## Crystals that contain arsenic: elastic constant C11, shear modulus, effective electron mass and elastic constant C33

Calculations with PBEsol in the unnamed code gave the elastic constant C11, shear modulus, effective electron mass and elastic constant C33 of the 8 crystals that contain arsenic listed here.

| crystal | C11 (GPa) | shear modulus (GPa) | electron mass (mₑ) | C33 (GPa) |
|---|---|---|---|---|
| Al6AsN5 (P31m) | 298.27 | 93.1 | 0.26 | 322.95 |
| Al5AsN4 (I-4) | 248.40 | 86.3 | 0.33 | 244.19 |
| Al4SbAsP2 (I-42m) | 109.07 | 39.0 | 0.27 | 107.43 |
| ZnCdSi2As4 (I-4) | 107.16 | 37.7 | 0.07 | 99.56 |
| Al4SbAs2P (P3m1) | 121.81 | 36.0 | 0.18 | 142.08 |
| Ca4In4Sb3As (R3m) | 67.12 | 24.2 | 0.72 | 73.44 |
| RbSr2AsBr2 (P-6m2) | 44.10 | 13.6 | 0.21 | 49.91 |
| ScGaAs2O8 (P-4) | 38.18 | 10.4 | 0.77 | 33.20 |

The ranking by elastic constant C33 matched the ranking by elastic constant C11 without a single exception. Taken separately, the 4 crystals that contain aluminium averaged 194.39 GPa in elastic constant C11, while the others averaged 64.14 GPa.